### Minimum direct gap, density and mean nearest-neighbour distance for crystals that contain nickel

The table below gives calculated minimum direct gap, density and mean nearest-neighbour distance for 6 crystals that contain nickel, obtained with r2SCAN+rVV10 as implemented in the unnamed plane-wave code.

```json
[
  {"crystal": "NiPtO4", "structure": "P-3m1", "minimum direct gap (eV)": 0.68, "density (g/cm³)": 8.28, "mean nearest-neighbour distance (Å)": 1.958},
  {"crystal": "NiO2", "structure": "P-3m1", "minimum direct gap (eV)": 1.48, "density (g/cm³)": 5.22, "mean nearest-neighbour distance (Å)": 1.856},
  {"crystal": "NiO2", "structure": "P6_3mc", "minimum direct gap (eV)": 1.52, "density (g/cm³)": 5.21, "mean nearest-neighbour distance (Å)": 1.856},
  {"crystal": "CaNiO2", "structure": "Cmcm", "minimum direct gap (eV)": 0.91, "density (g/cm³)": 4.46, "mean nearest-neighbour distance (Å)": 1.992},
  {"crystal": "Rb4Ni3Pd3S8", "structure": "C2", "minimum direct gap (eV)": 1.23, "density (g/cm³)": 4.41, "mean nearest-neighbour distance (Å)": 2.507},
  {"crystal": "K2NiCl4", "structure": "P4/mmm", "minimum direct gap (eV)": 0.97, "density (g/cm³)": 2.41, "mean nearest-neighbour distance (Å)": 2.472}
]
```

In most cases, the entries with a larger mean nearest-neighbour distance are those with a lower density. NiPtO4 and NiO2 (P6_3mc) go against this tendency. The mean nearest-neighbour distance of NiPtO4 is larger (1.958 Å compared with 1.856 Å), but its density, at 8.28 g/cm³, is higher than the 5.21 g/cm³ of NiO2 (P6_3mc).